Here we summarize r2SCAN calculations in the unnamed code of the volume per atom and formation energy for 12 crystals of space group P3m1 that contain phosphorus.

\begin{tabular}{lrr}
\hline
crystal & volume per atom (Å³) & formation energy (eV/atom) \\
\hline
InBPN & 13.9 & -0.2402 \\
In6Sb2As3P & 24.3 & -0.1106 \\
In3P2N & 22.2 & -0.1149 \\
Ga4In8Sb10PN & 30.6 & -0.1243 \\
Al3GaP2N2 & 15.3 & -0.6268 \\
AlBPN & 11.5 & -0.8736 \\
AlGa3In2P6 & 22.1 & -0.4767 \\
Al6Sb2As3P & 19.5 & -0.1849 \\
In3PN2 & 18.6 & -0.0186 \\
Nb4P3C & 14.9 & -0.7592 \\
GaBPN & 11.8 & -0.5028 \\
Al2B4PN5 & 8.6 & -0.8098 \\
\hline
\end{tabular}

On the whole, a higher formation energy goes with a larger volume per atom, but not in every case. The trend does not hold for In3PN2 and Ga4In8Sb10PN. With -0.0186 eV/atom against -0.1243 eV/atom, In3PN2 has the higher formation energy, and still its volume per atom, at 18.6 Å³, is smaller than that of Ga4In8Sb10PN, at 30.6 Å³. Along AlBPN -0.8736 eV/atom, GaBPN -0.5028 eV/atom, InBPN -0.2402 eV/atom, where one element moves down its group and the rest stays the same, the formation energy goes up at every step. If we split the table, the 6 crystals that contain indium come to a mean formation energy of -0.1809 eV/atom, compared with -0.6262 eV/atom for the remaining ones.